We calculated the shear modulus, transverse speed of sound and Poisson's ratio of 19 crystals that contain nitrogen with SevenNet-0 in SevenNet, and the table summarizes the results.

```
crystal      structure  shear modulus (GPa)  transverse speed of sound (km/s)  Poisson's ratio
Hf2Ti2NbC4N       Imm2               136.42                               3.9            0.277
HfMoN2            Pmm2               112.05                               3.1            0.351
Hf5TaN6           Amm2               110.93                               2.8            0.335
ZrHfTiN3          Imm2               107.71                               3.5            0.332
Sc7AlN8           C2/m               106.07                               5.0            0.267
Zr2TaNbN4         Pmm2               105.33                               3.4            0.344
MoN            WC type               102.61                               3.4            0.359
Zr3Ti2NbN6        C2/m               101.45                               3.9            0.336
Sc3TiN4          Pm-3m               100.36                               4.7            0.291
Ti2Mo2CN          Imm2                97.35                               3.8            0.297
ZrHf5N6           C2/m                93.03                               2.7            0.348
YAlInN3           P3m1                69.37                               3.3            0.330
TiTaVN3            P-6                67.90                               2.9            0.381
HfSiN2O             Cm                58.72                               3.2            0.265
Cr3GaN           Pm-3m                51.78                               2.7            0.393
VWSiN             Pmm2                48.33                               2.3            0.417
ZrMoCN             R3m                48.29                               2.5            0.396
SiGeSn2N4         Pma2                44.59                               2.7            0.286
NbN           wurtzite                40.08                               2.5            0.407
```

Crystals with a higher transverse speed of sound mostly have a lower Poisson's ratio, though this is a tendency and not a strict rule. Compare MoN with SiGeSn2N4. Although MoN has the higher transverse speed of sound (3.4 km/s versus 2.7 km/s), its Poisson's ratio of 0.359 is higher than the 0.286 of SiGeSn2N4. Zr3Ti2NbN6 and HfSiN2O do not follow the tendency either. Although the transverse speed of sound of Zr3Ti2NbN6 is higher (3.9 km/s versus 3.2 km/s), Zr3Ti2NbN6 has a Poisson's ratio that is higher than that of HfSiN2O, 0.336 versus 0.265. The mean transverse speed of sound is 3.8 km/s for the 6 crystals that contain titanium and 3.0 km/s for all others.

Whether all of these crystals can be made is not something these calculations show, and some of them exist only on paper.